The mean nearest-neighbour distance and effective electron mass in this table belong to 8 crystals that contain phosphorus and result from calculations with r2SCAN+D3(BJ) in VASP. The mean atomic mass is not a result of the calculations. It follows directly from the formula.

\begin{tabular}{lrrr}
\hline
crystal & mean nearest-neighbour distance (Å) & electron mass (mₑ) & mean atomic mass (u) \\
\hline
P2S3 (P2\_1/c) & 2.12 & 1.08 & 31.6 \\
AsP2H5O10 (P-1) & 1.25 & 0.93 & 16.8 \\
BaP2H4O4 (Ccce) & 1.57 & 0.72 & 24.3 \\
Mg2SiPbP4 (I-4) & 2.36 & 0.35 & 51.0 \\
GeSn2Pb3P6 (P31m) & 2.47 & 0.33 & 93.1 \\
Ge2SnPb3P6 (P31m) & 2.44 & 0.33 & 89.3 \\
SiP2 (Pbam) & 2.24 & 0.32 & 30.0 \\
Mg2PI (R3m) & 2.53 & 0.22 & 51.6 \\
\hline
\end{tabular}

The effective electron mass ranges from 0.22 mₑ for Mg2PI up to 1.08 mₑ for P2S3. You can see a tendency for the effective electron mass to be smaller where the mean nearest-neighbour distance is larger. GeSn2Pb3P6 does not fit this tendency: its mean nearest-neighbour distance is larger than that of SiP2 (2.47 Å against 2.24 Å), yet its effective electron mass is larger, 0.33 mₑ against 0.32 mₑ. Averaged over the 3 crystals that contain lead, the effective electron mass comes to 0.34 mₑ. The other crystals give a mean of 0.65 mₑ.